## Transverse speed of sound, formation energy and mean nearest-neighbour distance of crystals that contain scandium

Let me start with what is in the table: 17 crystals that contain scandium and their transverse speed of sound, formation energy and mean nearest-neighbour distance, each value from a UPET calculation with PET-OMat-S.

```
crystal            structure  transverse speed of sound (km/s)  formation energy (eV/atom)  mean nearest-neighbour distance (Å)
Sc3B5N8                   C2                             4.270                      -1.141                                1.575
ScIn5N6                P-4m2                             2.917                      -0.245                                2.168
Sc2Al3InN6                Cm                             4.906                      -1.121                                2.080
LiScCoH5              P4/nmm                             3.471                      -0.408                                1.721
ScAlGa2In2N6              Cm                             3.531                      -0.626                                2.004
YSc8AlGa2N12            C2/m                             5.238                      -1.511                                2.195
Sc3Zn             Cu3Au type                             2.814                      -0.101                                3.118
MgScTlAg               F-43m                             1.874                      -0.250                                3.011
ScPd3             Cu3Au type                             2.343                      -0.849                                2.833
ScAuP                  P-62m                             1.603                      -0.788                                2.573
YScN2                   C2/m                             4.977                      -1.822                                2.303
Sc3Al3Ga2In3BN12          P3                             3.813                      -0.808                                1.920
Sc3InB                 Pm-3m                             3.356                      -0.394                                2.540
Sc2AgAsSe2             I-4m2                             1.217                      -0.945                                2.616
Sc3InN4               P4/mmm                             4.841                      -1.384                                2.244
Sc3SnN                 Pm-3m                             3.657                      -1.193                                2.417
Sc2InN3               I4/mmm                             4.552                      -1.189                                2.239
```

If we look down the transverse speed of sound column, YSc8AlGa2N12 has the highest transverse speed of sound, 5.238 km/s, while Sc2AgAsSe2 has the lowest transverse speed of sound, 1.217 km/s. As a rough rule in this table, a higher transverse speed of sound goes along with a lower formation energy, with some exceptions. Take Sc3InB and Sc2AgAsSe2, though. The transverse speed of sound of Sc3InB is higher, 3.356 km/s to 1.217 km/s, but its formation energy, at -0.394 eV/atom, is higher than the -0.945 eV/atom of Sc2AgAsSe2.